Computed change in volume per atom, maximum atomic spin moment and distance to the site's neighbours of point defects in crystals that contain potassium

Below are the change in volume per atom, maximum atomic spin moment and distance to the site's neighbours of 10 point defects in crystals that contain potassium. All values were calculated with PBEsol using VASP.

| crystal | crystal structure | defect | change in volume (%) | max. spin moment of an atom (μB) | mean distance to neighbours (Å) |
|---|---|---|---|---|---|
| KNaVF6 | F-43m | Fe-doped, cell of 36 atoms | 1.6 | 4.142 | 1.942 |
| K3TaNb2O9 | Cm | 5.56% N | 0.7 | 0.416 | 2.013 |
| RbKIBr | P4/mmm | Se-doped, cell of 32 atoms | −1.1 | 0.490 | 3.390 |
| K2CdSe2O6 | R-3m | 12.5% Sr | 0.7 | 0.287 | 2.822 |
| KPTeH2O3 | Cm | Ge-doped, cell of 32 atoms | 2.2 | 0.137 | 1.797 |
| K2NaCl3 | P-3m1 | Se-doped, cell of 24 atoms | 1.6 | 0.492 | 3.199 |
| KFeSe2 | C2/c | Mg-doped, cell of 32 atoms | 2.3 | 2.872 | 2.528 |
| KLaO2 | R-3m | Ba-doped, cell of 28 atoms | 1.3 | 0.085 | 2.628 |
| KS | P-62m | N-doped, cell of 36 atoms | −1.5 | 0.407 | 1.676 |
| K5NaSb2O8 | P2 | 6.25% N | 1.1 | 0.566 | 2.192 |

The largest distance to the site's neighbours in the table belongs to Se-doped RbKIBr (3.390 Å), the smallest to N-doped KS (1.676 Å). For this set of crystals, change in volume per atom and distance to the site's neighbours vary without any clear connection.